# Density, lattice parameter b and lattice parameter c of crystals of space group P2_1/m that contain nitrogen

For 9 crystals of space group P2_1/m that contain nitrogen, we calculated the density, lattice parameter b and lattice parameter c with MACE-MPA-0, using MACE. The results are collected in the following table.

```
crystal    density (g/cm³)  b (Å)  c (Å)
Hf2N2O              10.675   3.43   8.71
ZrHfCN              10.003   3.26   5.66
Zr2HfN3              9.256   3.24   7.94
Th2BrN2Cl            8.131   4.13   8.25
HfGe2N4              6.544   3.23   8.20
HfSi2N4              5.604   3.07   7.86
Ge2SiN4              4.561   3.05   7.95
Si2GeN4              3.898   2.98   7.81
Si2CN4               3.208   2.78   7.33
```

Th2BrN2Cl has the largest lattice parameter b of all entries (4.13 Å), while Si2CN4 has the smallest (2.78 Å). In most cases, the crystal with the larger lattice parameter b also has the higher density.

This does not hold for Th2BrN2Cl and ZrHfCN. The lattice parameter b of Th2BrN2Cl is larger (4.13 Å against 3.26 Å), but its density of 8.131 g/cm³ is lower than the 10.003 g/cm³ of ZrHfCN. If you take only the 4 crystals that contain silicon, the mean lattice parameter b is 2.97 Å, compared with 3.46 Å for the rest.